For 6 crystals that contain gallium, we worked out the longitudinal speed of sound and mean nearest-neighbour distance. The method was MACE-MPA-0, and the program was MACE. The table shows the values.

```
crystal           longitudinal speed of sound (km/s)  mean nearest-neighbour distance (Å)
GaInSb2 (P-4m2)                                3.678                                2.742
GaIr (CsCl type)                               4.479                                2.643
Ga12CoIr3 (Amm2)                               4.526                                2.422
GaInN2 (R-3m)                                  6.268                                2.211
Sc4GaInN6 (Pm)                                 7.771                                2.199
Gd2AlGaO6 (R3)                                 5.830                                2.015
```

- The longitudinal speed of sound and the mean nearest-neighbour distance tend to move in opposite directions. A crystal with a higher longitudinal speed of sound usually has a smaller mean nearest-neighbour distance.
- GaInN2 does not fit the trend when compared with Gd2AlGaO6. It has the higher longitudinal speed of sound of the two (6.268 km/s and 5.830 km/s). However, its mean nearest-neighbour distance is larger (2.211 Å and 2.015 Å).
- Of all the crystals, GaInSb2 has the largest mean nearest-neighbour distance (2.742 Å). Gd2AlGaO6 has the smallest mean nearest-neighbour distance (2.015 Å).